## Results for crystals that contain bromine: band gap and effective electron mass

I ran LDA (VWN) calculations in FLEUR for 12 crystals that contain bromine, and the table gives their band gap and effective electron mass. The geometries come from a prior relaxation carried out with PBEsol. The mean atomic mass column is derived from the formulas, not from the calculations.

| crystal | mean atomic mass (u) | band gap (eV) | electron mass (mₑ) |
|---|---|---|---|
| Li5BrCl4 (I4/mmm) | 26 | 5.56 | 0.436 |
| CsKBr2 (P-3m1) | 83 | 3.99 | 0.358 |
| Cs2LiBiBr6 (Fm-3m) | 96 | 2.79 | 0.473 |
| CsCdBr3 (cubic perovskite) | 97 | 0.53 | 0.131 |
| CsGeBr3 (cubic perovskite) | 89 | 0.36 | 0.082 |
| Sc2BiBrO4 (P4/mmm) | 55 | 2.18 | 0.846 |
| K2Ca2BrCl5 (Cmmm) | 42 | 4.16 | 0.434 |
| Cs2Ca2BrCl5 (Cmmm) | 60 | 4.81 | 0.364 |
| KTlBr2 (P-3m1) | 101 | 2.93 | 0.358 |
| Rb2Ca2BrCl5 (Cmmm) | 51 | 4.36 | 0.397 |
| SrBrF (P4/nmm) | 62 | 4.93 | 0.385 |
| CsPbBr3 (cubic perovskite) | 116 | 1.39 | 0.190 |

In this set, Li5BrCl4 has the largest band gap and CsGeBr3 the smallest band gap, with values of 5.56 eV and 0.36 eV. The band gap and the mean atomic mass tend to move in opposite directions in this set. The tendency does not hold for CsKBr2 and Sc2BiBrO4. With 3.99 eV against 2.18 eV, CsKBr2 has the larger band gap, but its mean atomic mass, 83 u, is higher than that of Sc2BiBrO4, 55 u. The same kind of exception appears when I compare KTlBr2 with CsGeBr3. The band gap of KTlBr2 is 2.93 eV and that of CsGeBr3 is 0.36 eV, so KTlBr2 has the larger band gap. Even so, the mean atomic mass of KTlBr2 (101 u) is higher than that of CsGeBr3 (89 u). Along K2Ca2BrCl5 4.16 eV, Rb2Ca2BrCl5 4.36 eV, Cs2Ca2BrCl5 4.81 eV, where one element moves down its group, the band gap rises step by step. I split the table into the 4 crystals that contain chlorine and the others. The mean band gap is 4.72 eV in the first group and 2.39 eV in the second.